## A table of effective electron mass, Young's modulus and bulk modulus for crystals of space group Pmn2_1

Below are the effective electron mass, Young's modulus and bulk modulus of 11 crystals of space group Pmn2_1. They come from PBE calculations in VASP.

| crystal | electron mass (mₑ) | Young's modulus (GPa) | bulk modulus (GPa) |
|---|---|---|---|
| LiAgCl2 | 0.440 | 16.20 | 24.26 |
| MnCdTe2 | 1.118 | 32.26 | 38.61 |
| LiAgH2 | 0.591 | 57.17 | 44.48 |
| GaAlSb2 | 0.030 | 72.63 | 47.52 |
| Al2SbAs | 0.402 | 84.16 | 57.02 |
| FeTeS | 1.391 | 205.48 | 113.57 |
| RuTeSe | 0.720 | 179.19 | 116.71 |
| InAlN2 | 0.171 | 204.80 | 152.08 |
| AlHO2 | 0.380 | 309.66 | 153.20 |
| GaAlN2 | 0.230 | 280.00 | 182.99 |
| OsAsP | 0.806 | 325.68 | 186.89 |

FeTeS has the largest effective electron mass, 1.391 mₑ. GaAlSb2 has the smallest effective electron mass, 0.030 mₑ. We find no clear link between bulk modulus and effective electron mass in these crystals.